For this sheet I ran PBE+D2 calculations in Quantum ESPRESSO on 17 crystals that contain zinc. The table gives the resulting band gaps. I took the crystal structures from earlier relaxations with PBEsol. The column of mean atomic mass needs no calculation, since the formula determines it.

| crystal | mean atomic mass (u) | band gap (eV) |
|---|---|---|
| MnZn3 (Cu3Au type) | 63 | 0.00 |
| TiZn (CsCl type) | 57 | 0.00 |
| VZn3 (Cu3Au type) | 62 | 0.00 |
| Y2Zn17 (R-3m) | 68 | 0.00 |
| TiZn3 (Cu3Au type) | 61 | 0.00 |
| ZnSe2C2 (Pc) | 49 | 0.00 |
| SrZnH2F2 (Cmmm) | 32 | 0.77 |
| ZnCdH2F2 (Cmmm) | 36 | 0.91 |
| ZnCdTe2 (I-42d) | 108 | 1.00 |
| MgZnH2F2 (Cmmm) | 22 | 1.07 |
| ZnTe (zinc blende) | 96 | 1.32 |
| MgZn5Te6 (Pmm2) | 93 | 1.45 |
| MgZn5Se6 (Pmm2) | 69 | 1.50 |
| MgZnSe2 (R3m) | 62 | 1.68 |
| MgZnO2 (Cm) | 30 | 2.06 |
| ZnS (zinc blende) | 49 | 2.22 |
| V2ZnO6 (C2) | 29 | 2.55 |

Split into two groups, the table gives a mean band gap of 1.55 eV for the 5 crystals that contain magnesium and 0.73 eV for all others. In this table I find no clear relation between the band gap and the mean atomic mass.